## Computed density, mean nearest-neighbour distance and lattice parameter c, crystals of space group C222 that contain antimony

For 6 crystals of space group C222 that contain antimony, the density, mean nearest-neighbour distance and lattice parameter c below were calculated with PET-MAD-S 1.6 in UPET.

| crystal | density (g/cm³) | mean nearest-neighbour distance (Å) | c (Å) |
|---|---|---|---|
| Ge2BiSb3Te8 | 6.4 | 2.9993 | 8.68 |
| Ge2BiSb3Se8 | 6.0 | 2.8181 | 8.14 |
| Ge2BiSb3S8 | 4.9 | 2.7046 | 7.80 |
| Sc2GeSnSb2S8 | 4.1 | 2.6098 | 7.66 |
| AlGa5Sb6 | 5.3 | 2.6602 | 6.15 |
| In3SbP2 | 5.1 | 2.6121 | 6.14 |

The largest lattice parameter c belongs to Ge2BiSb3Te8, at 8.68 Å, and the smallest lattice parameter c to In3SbP2, at 6.14 Å. Crystals with a larger mean nearest-neighbour distance mostly have a larger lattice parameter c. AlGa5Sb6 and Sc2GeSnSb2S8 go against it. Although the mean nearest-neighbour distance of AlGa5Sb6 (2.6602 Å) is larger than that of Sc2GeSnSb2S8 (2.6098 Å), its lattice parameter c (6.15 Å) is smaller than the 7.66 Å of Sc2GeSnSb2S8. The lattice parameter c grows at every step along Ge2BiSb3S8 7.80 Å, Ge2BiSb3Se8 8.14 Å, Ge2BiSb3Te8 8.68 Å, where one element moves down its group.